The table gives surface energy and mean nearest-neighbour distance of 10 films that contain silicon. These are calculated values, obtained with MACE-MPA-0 in MACE 0.3.16.

\begin{tabular}{lrrrr}
\hline
crystal & crystal structure & film & surface energy (J/m²) & mean nearest-neighbour distance (Å) \\
\hline
La2AlPtSi2(100) & Imm2 & 6.4 Å & 1.181 & 2.692 \\
Y2AlSi2(100) & Immm & 6.1 Å & 1.349 & 2.681 \\
WMoSi3Ge(110) & P4mm & 9.1 Å & 1.789 & 2.556 \\
TiMoSi4(110) & F222 & 4.0 Å & 1.875 & 2.526 \\
Ru2SiGe(100) & P2\_1 & 9.6 Å & 1.750 & 2.479 \\
Rh3Si2(0001) & P-3m1 & 5.0 Å & 1.811 & 2.396 \\
NiPdSiGe(100) & Pmn2\_1 & 5.2 Å & 1.296 & 2.360 \\
CoNi2Si6(110) & Immm & 9.3 Å & 1.262 & 2.302 \\
Co2NiSi6(100) & I4/mmm & 3.8 Å & 1.515 & 2.301 \\
Ni2Si(111) & antifluorite & 9.1 Å & 1.429 & 2.266 \\
\hline
\end{tabular}

Knowing the surface energy of a crystal in this table does not help predict its mean nearest-neighbour distance. La2AlPtSi2(100) has the largest mean nearest-neighbour distance in the table, at 2.692 Å. Ni2Si(111) has the smallest, at 2.266 Å.